The following table gives calculated minimum direct gap and mean nearest-neighbour distance for 13 sheets that contain tellurium. The calculations used PBEsol as implemented in VASP.

```json
[
  {"crystal": "ZrVPTe2", "minimum direct gap (eV)": 0.32, "mean nearest-neighbour distance (Å)": 2.58},
  {"crystal": "AlSbTeSe2", "minimum direct gap (eV)": 0.55, "mean nearest-neighbour distance (Å)": 2.73},
  {"crystal": "BiSb5Te7Se2", "minimum direct gap (eV)": 0.84, "mean nearest-neighbour distance (Å)": 2.95},
  {"crystal": "InSb3Te2Se4", "minimum direct gap (eV)": 0.90, "mean nearest-neighbour distance (Å)": 2.82},
  {"crystal": "GaIn2Bi3Te3Se6", "minimum direct gap (eV)": 0.92, "mean nearest-neighbour distance (Å)": 2.80},
  {"crystal": "HfTe2I2", "minimum direct gap (eV)": 1.09, "mean nearest-neighbour distance (Å)": 2.83},
  {"crystal": "Al4Te2SeS", "minimum direct gap (eV)": 1.17, "mean nearest-neighbour distance (Å)": 2.50},
  {"crystal": "CuTe2I", "minimum direct gap (eV)": 1.18, "mean nearest-neighbour distance (Å)": 2.54},
  {"crystal": "Ga3In3Te2Se4", "minimum direct gap (eV)": 1.23, "mean nearest-neighbour distance (Å)": 2.56},
  {"crystal": "Sc2As2Te2SeS3", "minimum direct gap (eV)": 1.29, "mean nearest-neighbour distance (Å)": 2.51},
  {"crystal": "Y2TeSe2", "minimum direct gap (eV)": 1.53, "mean nearest-neighbour distance (Å)": 2.87},
  {"crystal": "ScTeI", "minimum direct gap (eV)": 1.69, "mean nearest-neighbour distance (Å)": 2.87},
  {"crystal": "AlTe", "minimum direct gap (eV)": 1.89, "mean nearest-neighbour distance (Å)": 2.61}
]
```

The mean nearest-neighbour distance ranges from 2.50 Å for Al4Te2SeS to 2.95 Å for BiSb5Te7Se2. In these crystals, the minimum direct gap and the mean nearest-neighbour distance do not appear to be related in any clear way.